## Tin-doped crystals that contain oxygen: gap between filled and empty levels and substitution energy

I computed gap between filled and empty levels and substitution energy for 13 tin-doped crystals that contain oxygen with LDA, using VASP. The results are in the table.

```
crystal,crystal structure,defect,gap between filled and empty levels (eV),substitution energy (eV)
AlIn3O6,R3,"Sn-doped, cell of 40 atoms",0.000,0.862
Al2O3,R-3,"Sn-doped, cell of 40 atoms",0.000,7.521
SrTiO3,cubic perovskite,"Sn-doped, cell of 40 atoms",1.889,5.123
MgSiO3,R-3,"Sn-doped, cell of 70 atoms",3.424,6.656
BaZrO3,cubic perovskite,"Sn-doped, cell of 40 atoms",3.279,5.171
AlGa2InO6,R3,"Sn-doped, cell of 40 atoms",0.000,1.523
ScInCu2O4,P-3m1,"Sn-doped, cell of 32 atoms",0.000,6.293
GaInO3,P6_3/mmc,"Sn-doped, cell of 30 atoms",0.000,0.802
Al3GaO6,R3,"Sn-doped, cell of 40 atoms",0.000,3.644
AlGaBi2O6,R3,"Sn-doped, cell of 40 atoms",0.165,0.637
GeO2,P4_2/mnm,"Sn-doped, cell of 48 atoms",1.515,0.371
Mg2ZnO3,P-3m1,"Sn-doped, +1.2% biaxial strain in the (0001) plane, cell of 24 atoms",0.809,6.236
BaTiO3,cubic perovskite,"Sn-doped, cell of 40 atoms",1.869,4.669
```

5 crystals contain aluminium. Their gap between filled and empty levels averages 0.033 eV, against 1.598 eV for the remaining ones. I find no clear relation between the gap between filled and empty levels and the substitution energy in this table. The defects are neutral, and their energies are for atoms exchanged with the pure elements.